Listed below are the maximum gap near the Fermi level, distance to the site's neighbours and change in volume per atom of 13 point defects in crystals that contain aluminium, as calculated with PBEsol in the unnamed code.

| crystal | crystal structure | defect | max. gap near the Fermi level (eV) | mean distance to neighbours (Å) | change in volume (%) |
|---|---|---|---|---|---|
| AlGaIn2O6 | P-6m2 | Pb-doped, cell of 40 atoms | 1.0 | 2.3006 | 1.570 |
| Al4Ga3P7 | R3m | Zn-doped, cell of 42 atoms | 1.2 | 2.3492 | -0.183 |
| Al2GaB2N5 | R3m | Ge-doped, cell of 40 atoms | 2.7 | 1.8439 | -0.094 |
| LaAlO3 | R-3c | Na-doped, cell of 40 atoms | 4.0 | 2.7263 | -0.737 |
| Al2O3 | R-3c | 4.17% Br | 5.0 | 2.2948 | 7.069 |
| AlAgHg2S4 | I-42m | Sb-doped, cell of 32 atoms | 0.7 | 2.6598 | 2.095 |
| AlGa5As3P3 | Cm | Ge-doped, cell of 36 atoms | 0.8 | 2.4007 | 0.078 |
| AlGaCu2S4 | I-42m | Br-doped, cell of 32 atoms | 0.6 | 2.6530 | 2.944 |
| CaAl2O4 | P2_1/m | 3.12% P | 2.2 | 2.2352 | 3.877 |
| ScAlN2 | P3m1 | O-doped, cell of 36 atoms | 3.1 | 1.9990 | -0.067 |
| Al2Ga2GeO8 | C2/m | F-doped, cell of 26 atoms | 2.5 | 2.1284 | 2.740 |
| Al2GaInN4 | P-42m | C-doped, cell of 32 atoms | 1.2 | 2.0272 | 0.864 |
| Sr2NbAlO6 | Fm-3m | Ge-doped, cell of 40 atoms | 3.1 | 1.8854 | 0.476 |

The largest change in volume per atom in the table is found for Al2O3 with 4.17% Br (7.069 %), and the smallest change in volume per atom for Na-doped LaAlO3 (-0.737 %). For the crystals considered here, change in volume per atom and maximum gap near the Fermi level vary largely independently of each other.